For 13 crystals of three elements, the table gives minimum direct gaps. The values come from PBE+SOC calculations that I run in GPAW. Before these calculations, PBEsol serves to relax the crystal structures. The mean atomic mass is not a calculated result. It follows from the formula alone.

```
crystal  structure  mean atomic mass (u)  minimum direct gap (eV)
InAlSb2        R3m                  96.3                      0.2
MgSnSe2       R-3m                  75.2                      0.4
Ga3As2P     P6_3mc                  65.0                      0.7
BaPCl           Cc                  67.9                      0.7
GaIn2P3      I-4m2                  65.4                      0.8
AlIn2P3      I-4m2                  58.3                      1.3
AgHF2         R-3m                  36.7                      1.4
AlGa2P3         Cm                  43.2                      1.8
SiSnC2       P-4m2                  42.7                      2.0
GeSnO4       F-43m                  42.6                      2.1
CsCu2I3       Cmcm                 106.8                      2.1
ScNbO4       P-4m2                  33.6                      2.2
GaAlN2        P3m1                  31.2                      3.0
```

- Of all the crystals here, GaAlN2 comes out with the largest minimum direct gap (3.0 eV), while InAlSb2 has the smallest (0.2 eV).
- The minimum direct gap and the mean atomic mass mostly run against each other. A larger minimum direct gap usually comes with a lower mean atomic mass.
- CsCu2I3 and Ga3As2P go against this: CsCu2I3 has the larger minimum direct gap (2.1 eV against 0.7 eV), yet its mean atomic mass is higher, 106.8 u against 65.0 u.